## Volume per atom and formation energy of crystals of space group Pbam

Below are volume per atom and formation energy for 9 crystals of space group Pbam. All values come from PBE calculations run in VASP.

```
crystal      volume per atom (Å³)  formation energy (eV/atom)
SmMnC4                        9.5                        0.52
Pd5Pb3                       19.6                       -0.19
DyCoSi4                      17.4                       -0.22
Er5Al2Co2                    22.0                       -0.35
Mn2Ga2Rh3As                  14.1                       -0.36
Nd5In4Co2                    25.5                       -0.38
PrMnB4                       10.4                       -0.47
SmVB4                        10.4                       -0.64
Cd2SnO4                      13.3                       -1.32
```

The volume per atom ranges from 9.5 Å³ for SmMnC4 to 25.5 Å³ for Nd5In4Co2. Formation energy and volume per atom do not appear to be linked in any clear way here. The mean volume per atom is 21.6 Å³ among the 3 crystals that contain cobalt and 12.9 Å³ among the others.